This table collects calculated mean nearest-neighbour distance, formation energy, minimum direct gap and density for 14 crystals that contain arsenic, obtained with PBE in SIESTA 5.4.2.

| crystal | mean nearest-neighbour distance (Å) | formation energy (eV/atom) | minimum direct gap (eV) | density (g/cm³) |
|---|---|---|---|---|
| AlGaSbAs (Pmm2) | 2.5733 | -0.27 | 0.25 | 4.47 |
| AlBAs2 (P3m1) | 2.2182 | -0.02 | 0.35 | 4.10 |
| Rb2As3 (Fmmm) | 2.9464 | -0.50 | 0.45 | 3.51 |
| Ga4As3P (P-43m) | 2.4527 | -0.37 | 0.48 | 4.75 |
| Mg6As3P (R-3m) | 2.6575 | -0.44 | 0.52 | 2.77 |
| AlIn2AsP2 (I-4m2) | 2.5215 | -0.34 | 0.81 | 4.25 |
| K2Be2SbAs (P-6m2) | 2.7399 | -0.28 | 0.91 | 3.18 |
| Al2InAsP2 (Imm2) | 2.4441 | -0.47 | 1.28 | 3.57 |
| Na4NbSbAs4 (I222) | 2.7202 | -0.37 | 1.30 | 3.45 |
| Ga8AsP7 (Cm) | 2.4016 | -0.41 | 1.37 | 4.09 |
| Al5InAs3P3 (Cm) | 2.4358 | -0.50 | 1.40 | 3.37 |
| Al5AsP4 (Imm2) | 2.4007 | -0.62 | 1.45 | 2.57 |
| Al2GaAsP2 (Imm2) | 2.4116 | -0.53 | 1.64 | 3.27 |
| YAsO4 (I4_1/amd) | 1.8344 | -2.26 | 3.31 | 4.62 |

The minimum direct gap ranges from 0.25 eV for AlGaSbAs to 3.31 eV for YAsO4. Crystals with a higher formation energy mostly have a smaller minimum direct gap. The tendency does not hold for Na4NbSbAs4 and Rb2As3. Although the formation energy of Na4NbSbAs4 is higher (-0.37 eV/atom against -0.50 eV/atom), its minimum direct gap is larger (1.30 eV against 0.45 eV). The tendency also fails for K2Be2SbAs and Ga4As3P. Although K2Be2SbAs has the higher formation energy, -0.28 eV/atom against -0.37 eV/atom for Ga4As3P, its minimum direct gap of 0.91 eV is larger than that of Ga4As3P, which is 0.48 eV.